**Densities of states near the Fermi level of crystals that contain oxygen**

This entry lists 12 crystals that contain oxygen together with their densities of states near the Fermi level, which I obtained from PBEsol calculations in CP2K 2026.2. The mean atomic mass is determined by the formula and is not a computed result.

```
crystal,DOS within 0.2 eV of the Fermi level (states/eV per atom),mean atomic mass (u)
VO2 (rutile),0.475,27.65
VO (Pm-3m),0.590,33.47
MoGeO4 (Cmmm),0.457,38.76
Ca2MgOsO6 (Fm-3m),0.387,39.07
Ca3GaO (Pm-3m),0.699,41.19
CrReO6 (P4mm),0.275,41.77
Ca2ZrTaO6 (P4/mmm),0.204,44.83
Mg2ZnHgO4 (P4/mmm),0.106,47.32
Sr2RuO4 (I4/mmm),0.477,48.62
KLaTaFeO6 (P4mm),0.302,51.08
Sr2Ti2Sb2OF2 (I4/mmm),0.403,63.17
TaO (rock salt),0.623,98.47
```

In this set the density of states near the Fermi level is lowest for Mg2ZnHgO4 (0.106 states/eV per atom) and highest for Ca3GaO (0.699 states/eV per atom). The density of states near the Fermi level and the mean atomic mass appear unrelated here.